Distance to the site's neighbours and change in volume per atom for a set of point defects in crystals that contain germanium

Using GPAW and PBEsol, we calculated the distance to the site's neighbours and change in volume per atom of 13 point defects in crystals that contain germanium, and the table that follows lists them for each crystal.

```json
[
  {"crystal": "Ge3N4", "crystal structure": "P6_3/m", "defect": "O-doped, cell of 28 atoms", "mean distance to neighbours (Å)": 1.9298, "change in volume (%)": 1.98},
  {"crystal": "GeO2", "crystal structure": "rutile", "defect": "25% In", "mean distance to neighbours (Å)": 2.0840, "change in volume (%)": 9.93},
  {"crystal": "Si10GeSn5", "crystal structure": "P2", "defect": "Ga-doped, cell of 32 atoms", "mean distance to neighbours (Å)": 2.4436, "change in volume (%)": -1.20},
  {"crystal": "Ge7Sn", "crystal structure": "Cm", "defect": "Si-doped, cell of 32 atoms", "mean distance to neighbours (Å)": 2.4450, "change in volume (%)": -0.49},
  {"crystal": "Si5Ge7", "crystal structure": "R3", "defect": "Al-doped, cell of 24 atoms", "mean distance to neighbours (Å)": 2.4525, "change in volume (%)": 0.94},
  {"crystal": "Si2GeSn", "crystal structure": "Pmm2", "defect": "In-doped, cell of 32 atoms", "mean distance to neighbours (Å)": 2.5891, "change in volume (%)": 1.67},
  {"crystal": "Cu3Ge", "crystal structure": "P-6m2", "defect": "Al-doped, cell of 36 atoms", "mean distance to neighbours (Å)": 2.6347, "change in volume (%)": -0.38},
  {"crystal": "SiGe4Sn", "crystal structure": "P3m1", "defect": "Sb-doped, cell of 24 atoms", "mean distance to neighbours (Å)": 2.6419, "change in volume (%)": 0.71},
  {"crystal": "CdGeAs2", "crystal structure": "I-42d", "defect": "Sn-doped, cell of 32 atoms", "mean distance to neighbours (Å)": 2.6862, "change in volume (%)": 1.40},
  {"crystal": "Si4Ge3Sn", "crystal structure": "P3m1", "defect": "Bi-doped, cell of 32 atoms", "mean distance to neighbours (Å)": 2.6895, "change in volume (%)": 0.92},
  {"crystal": "TiPtGe", "crystal structure": "half-Heusler", "defect": "Y-doped, cell of 24 atoms", "mean distance to neighbours (Å)": 2.6986, "change in volume (%)": 2.84},
  {"crystal": "Ge", "crystal structure": "Ia-3", "defect": "12.5% Sb", "mean distance to neighbours (Å)": 2.7287, "change in volume (%)": 5.75},
  {"crystal": "Ga5GeSn2", "crystal structure": "P3m1", "defect": "5% As", "mean distance to neighbours (Å)": 2.7655, "change in volume (%)": 0.79}
]
```

If you compare the change in volume per atom with the distance to the site's neighbours, you will not find a consistent pattern in this table.